**Bulk modulus and effective electron mass across a set of crystals of two elements**

In this section we turn to 13 crystals of two elements, whose bulk modulus and effective electron mass were calculated with r2SCAN using VASP and are set out in the table below.

```
crystal    structure  bulk modulus (GPa)  electron mass (mₑ)
FeS2            Pnnm              156.31               1.551
NiO             R-3m              218.64               1.055
HfO2        P4_2/nmc              208.85               0.859
ZrO2        fluorite              257.13               0.854
OsP2            Pnnm              225.43               0.802
RuP2            Pnnm              201.26               0.691
YF3        ReO3 type               77.35               0.661
InF3            R-3c               24.33               0.499
BiF3       ReO3 type               76.10               0.455
HgTe          P3_121               13.90               0.412
KBr        rock salt               16.13               0.389
CdS        rock salt               81.86               0.228
CuI      zinc blende               44.23               0.182
```

The highest bulk modulus in the table belongs to ZrO2 and the lowest to HgTe, the two values being 257.13 GPa and 13.90 GPa. A tendency can be seen between the two properties, in that a higher bulk modulus usually comes with a larger effective electron mass.

A departure from this tendency is seen for OsP2 and FeS2. Of the two, OsP2 has the higher bulk modulus, 225.43 GPa compared with 156.31 GPa, whereas its effective electron mass, 0.802 mₑ, is smaller than the 1.551 mₑ of FeS2. A mean bulk modulus of 228.21 GPa is found for the 3 crystals that contain oxygen, and of 91.69 GPa for the rest.